# Computed elastic constant C13, elastic constant C12 and Debye temperature across crystals that contain magnesium

The table covers 11 crystals that contain magnesium. Each row gives elastic constant C13, elastic constant C12 and Debye temperature as calculated with MACE-MPA-0+D3(BJ), using MACE 0.3.16.

```
crystal         structure  C13 (GPa)  C12 (GPa)  elastic Debye temperature (K)
CaMg2Bi2            P-3m1       24.5      27.44                         213.91
MgZn3CdSe5            R3m       36.0      41.52                         226.33
MgZn3CdS5             R3m       45.4      51.62                         289.41
BaNa2MgN2O8           P-3       38.1      74.19                         451.57
MgZnCdO3             P3m1       80.1      80.51                         337.24
MgZn3CdO5             R3m       82.3      89.69                         365.09
MgSiO3               R-3c       37.9      92.75                         644.76
MgZn4O5               R3m       90.2     107.11                         419.84
Mg3Zn4CdO8           P3m1       95.0     107.30                         397.14
Mg3ZnSi2Sn2O12         R3       75.5     133.86                         594.55
MgZnGe2O6              R3       85.2     141.46                         585.75
```

The Debye temperature ranges from 213.91 K for CaMg2Bi2 up to 644.76 K for MgSiO3. As a rule, though not a strict one, a crystal with a higher elastic constant C12 also has a higher Debye temperature. Against this tendency, MgZn3CdO5 has a higher elastic constant C12 than BaNa2MgN2O8 (89.69 GPa against 74.19 GPa) and yet a lower Debye temperature (365.09 K against 451.57 K).